We have now completed PBE calculations in GPAW for 8 crystals that contain gold, and the table below gives the resulting density of states near the Fermi level and minimum optical phonon frequency for each of them.

```
crystal     structure  DOS within 0.2 eV of the Fermi level (states/eV per atom)  min. optical phonon at Γ (cm⁻¹)
NaAuHg          P-6m2                                                      0.298                            38.62
AlAu2          I4/mmm                                                      0.253                            52.72
Mg2AgAu       Heusler                                                      0.280                            74.80
CuAuSn2         P-3m1                                                      0.345                            75.27
Hf2Au          I4/mmm                                                      0.361                            84.23
Al2CoAu       Heusler                                                      0.633                           104.76
LuAlAu   half-Heusler                                                      1.164                           124.76
AlInAu   half-Heusler                                                      0.310                           139.75
```

There is a general tendency for the minimum optical phonon frequency to be higher where the density of states near the Fermi level is higher, even if not every crystal follows it. The comparison between Hf2Au and AlInAu runs the other way. Although the density of states near the Fermi level of Hf2Au is higher, at 0.361 states/eV per atom against 0.310 states/eV per atom, its minimum optical phonon frequency is lower, at 84.23 cm⁻¹ against 139.75 cm⁻¹. Of all the entries, AlInAu shows the highest minimum optical phonon frequency, namely 139.75 cm⁻¹, and NaAuHg the lowest, namely 38.62 cm⁻¹. The mean minimum optical phonon frequency of the 4 crystals that contain aluminium is 105.50 cm⁻¹. The crystals that remain have a mean minimum optical phonon frequency of 68.23 cm⁻¹.